**Crystals that contain aluminium: volume per atom and density of states near the Fermi level**

The table lists the volume per atom and density of states near the Fermi level of 9 crystals that contain aluminium, calculated with PBE in CP2K.

\begin{tabular}{lrrr}
\hline
crystal & structure & volume per atom (Å³) & DOS within 0.2 eV of the Fermi level (states/eV per atom) \\
\hline
Zr4AlCd & P-6m2 & 21.62 & 0.9 \\
AlAsS4 & Cmmm & 19.88 & 0.6 \\
Al2Pd & antifluorite & 17.60 & 0.4 \\
Al3Ag & I4/mmm & 16.96 & 0.3 \\
Ti3Al5 & Pmmm & 16.06 & 0.6 \\
Al2Pt & I4/mmm & 15.31 & 0.2 \\
AlIr & R-3m & 14.28 & 0.5 \\
TiAlCoMo & Pmmm & 14.11 & 1.1 \\
Al5Co2Cu & Pm & 13.32 & 0.4 \\
\hline
\end{tabular}

Zr4AlCd has the largest volume per atom in the table (21.62 Å³). The smallest volume per atom is found for Al5Co2Cu (13.32 Å³). Knowing the volume per atom of a crystal in this table does not allow a useful estimate of its density of states near the Fermi level. Compare AlIr and TiAlCoMo. Their volumes per atom, 14.28 Å³ and 14.11 Å³, are close, while their densities of states near the Fermi level, 0.5 states/eV per atom and 1.1 states/eV per atom, differ markedly.